**Calculated volume per atom and Fermi velocity of crystals with the zinc-blende structure**

The table below lists the volume per atom and Fermi velocity of 12 crystals with the zinc-blende structure, as calculated with PBEsol in SIESTA. Unlike the other columns, the mean atomic mass is determined by the formula alone and was not calculated.

```
crystal  volume per atom (Å³)  mean atomic mass (u)  mean Fermi velocity (×10⁵ m/s)
NiGe                    18.27                 65.66                            7.73
AsTe                    36.10                101.26                            6.75
NiAs                    17.75                 66.81                            6.66
CuTe                    25.15                 95.57                            6.15
CoSi                    15.92                 43.51                            5.77
LuTe                    36.50                151.28                            5.13
ZnN                     11.62                 39.69                            4.64
CrP                     17.92                 41.48                            4.31
ZrS                     22.99                 61.64                            3.44
NbP                     21.28                 61.94                            3.00
ZrTe                    33.56                109.41                            2.48
MnN                      9.37                 34.47                            1.46
```

As a rule, those crystals whose mean atomic mass is higher also have a volume per atom that is larger. An exception is NiAs compared with ZrS. Its mean atomic mass is higher: 66.81 u versus 61.64 u. Its volume per atom is smaller: 17.75 Å³ versus 22.99 Å³. The volume per atom ranges from 9.37 Å³ for MnN to 36.50 Å³ for LuTe.